Computed volume per atom and elastic constant C44 for a set of crystals that contain oxygen

Here we look at 8 crystals that contain oxygen. For each of them the table gives the volume per atom and elastic constant C44, calculated with PBE in Quantum ESPRESSO.

| crystal | structure | volume per atom (Å³) | C44 (GPa) |
|---|---|---|---|
| SnO2 | P3_121 | 18.30 | 7.8 |
| Na2O | Pn-3m | 21.62 | 14.1 |
| Sr4Sb2O | I4/mmm | 31.00 | 24.2 |
| Al6Cd4SO12 | I-43m | 15.57 | 38.9 |
| Ba2CaMoO6 | Fm-3m | 15.12 | 50.9 |
| GaBiO3 | cubic perovskite | 11.86 | 94.0 |
| YAlO3 | cubic perovskite | 10.27 | 144.8 |
| Nb2CO | P-6m2 | 11.37 | 160.8 |

The volume per atom and the elastic constant C44 tend to move in opposite directions: where the volume per atom is larger, the elastic constant C44 is mostly lower. The tendency is not without exceptions. Compare Sr4Sb2O with SnO2: the volume per atom of Sr4Sb2O, 31.00 Å³, is larger than the 18.30 Å³ of SnO2, and yet the elastic constant C44 of Sr4Sb2O, 24.2 GPa, is higher than that of SnO2, 7.8 GPa. The volume per atom of Sr4Sb2O, 31.00 Å³, is the largest in the table, while that of YAlO3, 10.27 Å³, is the smallest.